In this section we look at 14 crystals that contain oxygen, whose formation energy and shear modulus were calculated with PBE+D3(BJ) in the unnamed plane-wave code and are given in the table below. The mean atomic mass listed in the table follows from the formula of each crystal and does not depend on the calculations.

| crystal | mean atomic mass (u) | formation energy (eV/atom) | shear modulus (GPa) |
|---|---|---|---|
| MgZnH4O4 (C2/m) | 15.77 | -1.47 | 37 |
| MgCdH4O4 (C2/m) | 20.47 | -1.41 | 31 |
| NiO2 (Fd-3m) | 30.23 | -0.68 | 60 |
| NiO2 (P-3m1) | 30.23 | -0.69 | 41 |
| Nb2Mo2O11 (R-3m) | 36.91 | -2.27 | 27 |
| ZrHfSi2O8 (C2/m) | 37.82 | -2.91 | 41 |
| Na2SiPbO4 (Pmmm) | 43.16 | -1.53 | 41 |
| HfTaSi2O8 (C2/m) | 45.30 | -2.76 | 31 |
| CuSnO2 (P4mm) | 53.56 | -0.79 | 15 |
| Ta2WMoO11 (R3m) | 54.51 | -2.42 | 27 |
| CsRb5O6 (Imm2) | 54.69 | -1.09 | 10 |
| Ta2W2O11 (R-3m) | 60.37 | -2.46 | 26 |
| ZnSn3O4 (Pmm2) | 60.69 | -1.24 | 19 |
| TiBiO3 (R-3) | 60.97 | -2.10 | 26 |

The shear modulus ranges from 10 GPa for CsRb5O6 up to 60 GPa for NiO2 (Fd-3m). In most cases, a crystal with a higher shear modulus has a lower mean atomic mass, though this should be read as a tendency rather than a strict rule. The tendency does not hold for ZrHfSi2O8 and MgCdH4O4. With a higher shear modulus (41 GPa against 31 GPa), ZrHfSi2O8 still has a higher mean atomic mass (37.82 u against 20.47 u). We see the same kind of departure in TiBiO3 and CsRb5O6. Of the two, TiBiO3 has the higher shear modulus, with 26 GPa against 10 GPa for CsRb5O6, and yet the mean atomic mass of TiBiO3, 60.97 u, is higher than that of CsRb5O6, 54.69 u.